We calculated the ionisation energy, electron affinity and minimum direct gap of 12 films with (001) faces that contain oxygen with PBEsol, using SIESTA 5.4.2, and collected the results in the table below. The calculations were carried out on structures relaxed with PBE.

| crystal | crystal structure | film | ionisation energy (eV) | electron affinity (eV) | minimum direct gap (eV) |
|---|---|---|---|---|---|
| Li2CO3(001) | C2/c | 5.8 Å | 6.1 | 0.885 | 5.368 |
| HfO2(001) | Pbca | 10.2 Å | 7.1 | 3.551 | 3.606 |
| MgSiO3(001) | Pnma | 9.7 Å | 6.7 | 3.407 | 3.332 |
| HfSnO4(001) | P2_1/c | 10.8 Å | 6.6 | 4.493 | 2.076 |
| Y2HfO5(001) | Cmcm | 16.3 Å | 4.2 | 0.627 | 3.761 |
| LuNbO4(001) | P2_1 | 5.3 Å | 3.8 | 1.380 | 2.681 |
| MgWO4(001) | P2/c | 10.0 Å | 7.5 | 4.082 | 3.581 |
| CaWO4(001) | I4_1/a | 5.8 Å | 7.4 | 3.244 | 4.129 |
| Al4GeO8(001) | C2/m | 22.9 Å | 6.7 | 4.925 | 1.781 |
| PbSeO3(001) | P2_1/m | 6.4 Å | 5.9 | 2.222 | 3.765 |
| In2MoO6(001) | P4_2/mnm | 4.8 Å | 5.0 | 4.259 | 0.879 |
| Al2O3(001) | C2/m | 11.0 Å | 6.7 | 4.057 | 2.646 |

The minimum direct gap ranged from 0.879 eV for In2MoO6(001) to 5.368 eV for Li2CO3(001). A larger electron affinity was, as a rule, accompanied by a smaller minimum direct gap. The tendency did not hold for HfO2(001) compared with LuNbO4(001): with a larger electron affinity (3.551 eV against 1.380 eV), HfO2(001) had a larger minimum direct gap, 3.606 eV against 2.681 eV.